# Zinc vacancies with their computed maximum atomic spin moment and maximum gap near the Fermi level

The table below lists the maximum atomic spin moment and maximum gap near the Fermi level of 9 zinc vacancies. All values were calculated with HSE06 in VASP 6.6.1. Structures were relaxed with PBE first, and the properties were then calculated on those fixed structures with a different method.

| crystal | crystal structure | defect | max. spin moment of an atom (μB) | max. gap near the Fermi level (eV) |
|---|---|---|---|---|
| MgZnO2 | R-3m | Zn vacancy, −1.6% biaxial strain in the (0001) plane, cell of 27 atoms | 0.192 | 4.15 |
| Zn2PI | – | Zn vacancy (3-fold site), sheet, cell of 35 atoms | 0.240 | 1.01 |
| ZnIn2Se4 | I-4 | Zn vacancy, −1% biaxial strain in the (001) plane, cell of 34 atoms | 0.230 | 1.35 |
| Zn3CdO4 | P3m1 | Zn vacancy (site 1 of 3), cell of 31 atoms | 0.413 | 1.16 |
| Zn2Al3GaO8 | R-3m | Zn vacancy, cell of 27 atoms | 0.493 | 3.61 |
| Mg2ZnO3 | Immm | Zn vacancy, cell of 29 atoms | 0.322 | 4.10 |
| MgZn2O3 | P3m1 | Zn vacancy (site 2 of 2), +0.75% biaxial strain in the (0001) plane, cell of 23 atoms | 0.517 | 1.85 |
| Mg3ZnO4 | P-42m | Zn vacancy, −1% biaxial strain in the (001) plane, cell of 31 atoms | 0.385 | 3.05 |
| ZnAl2O4 | spinel | Zn vacancy, cell of 27 atoms | 0.422 | 3.79 |

Of all entries, the Zn vacancy in MgZnO2 has the largest maximum gap near the Fermi level (4.15 eV) and the Zn vacancy in Zn2PI has the smallest maximum gap near the Fermi level (1.01 eV). The maximum gap near the Fermi level does not appear to depend in any clear way on the maximum atomic spin moment for these crystals.